Table of band gap, electronic permittivity and minimum optical phonon frequency: crystals of space group R3m that contain sulfur

I computed the band gap, electronic permittivity and minimum optical phonon frequency for 14 crystals of space group R3m that contain sulfur with r2SCAN, using the unnamed code, and collect the results in the following table. The column of mean atomic mass needs no calculation, since the formula determines it.

```
crystal	mean atomic mass (u)	band gap (eV)	electronic relative permittivity	min. optical phonon at Γ (cm⁻¹)
AuCSN	63.76	1.374	4.75	-89
CdS	72.23	1.585	5.45	34
Zn3Cd2SeS4	62.82	1.692	5.65	33
Zn3CdSe2S2	66.33	1.792	5.95	38
ZnAlAsS	49.84	1.818	6.76	74
Zn4CdSe2S3	62.81	1.838	5.83	34
Zn2SeS	60.45	2.059	5.87	46
CuCSN	30.41	2.381	4.60	119
Be4CdSe2S3	40.26	2.579	5.40	46
AgCSN	41.49	2.582	3.36	51
Zn3Be2SeS4	42.14	2.689	5.42	49
ZnS	48.72	2.733	5.41	49
Mg2SeS	39.91	3.457	4.01	46
LiCSN	16.25	4.770	2.47	97
```

The mean atomic mass and the minimum optical phonon frequency tend to move in opposite directions: where the mean atomic mass is higher, the minimum optical phonon frequency is mostly lower. Not every pair follows this. For ZnAlAsS the mean atomic mass is 49.84 u and for Mg2SeS it is 39.91 u, so ZnAlAsS has the higher mean atomic mass, yet the minimum optical phonon frequency of ZnAlAsS, 74 cm⁻¹, is higher than that of Mg2SeS, 46 cm⁻¹. The same happens for ZnS and Be4CdSe2S3. Of the two, ZnS has the higher mean atomic mass (48.72 u, compared with 40.26 u for Be4CdSe2S3), and still its minimum optical phonon frequency, 49 cm⁻¹, is higher than the 46 cm⁻¹ I get for Be4CdSe2S3.

I read the negative value among the phonon frequencies as an imaginary frequency. Its presence means the structure is unstable in this form.